The table we put together listed the outward shift of the neighbours and maximum shift of a host atom of 10 point defects in crystals that contain phosphorus, all calculated with PBE in VASP.

\begin{tabular}{lrrrr}
\hline
crystal & crystal structure & defect & mean outward shift of neighbours (Å) & max. shift of a host atom (Å) \\
\hline
CaCo2P2 & I4/mmm & Co-on-P antisite, cell of 25 atoms & 0.0 & 0.10 \\
AlGa2In2P5 & R3m & Al-on-P antisite (next to 4 In), cell of 30 atoms & 0.1 & 0.24 \\
GaIn3P4 & Cm & Ga-on-P antisite (site 2 of 4), cell of 32 atoms & 0.1 & 0.12 \\
AlIn5P6 & Pm & P vacancy (site 6 of 6), cell of 23 atoms & -0.1 & 0.51 \\
Ga4AsP3 & R-3m & Ga vacancy (next to 1 Ga and 3 P), cell of 31 atoms & 0.1 & 0.61 \\
AlGaPN & P3m1 & Al-on-Ga antisite, cell of 36 atoms & -0.1 & 0.07 \\
Al4InAs2P3 & Cm & P vacancy (site 3 of 3), cell of 29 atoms & -0.1 & 0.57 \\
Al5Sb2P3 & R3m & Al-on-Sb antisite (site 2 of 2), cell of 40 atoms & -0.1 & 0.14 \\
Al4SbAsP2 & R3m & As-on-Al antisite (next to 4 P), cell of 32 atoms & 0.1 & 0.15 \\
AlGa5As5P & Pm & As-on-Ga antisite (site 5 of 5), cell of 24 atoms & 0.1 & 0.17 \\
\hline
\end{tabular}

Between outward shift of the neighbours and maximum shift of a host atom we found no clear relation in this table. The Ga vacancy in Ga4AsP3 stood out with the largest maximum shift of a host atom of the set, 0.61 Å, and the Al-on-Ga antisite in AlGaPN with the smallest maximum shift of a host atom, 0.07 Å.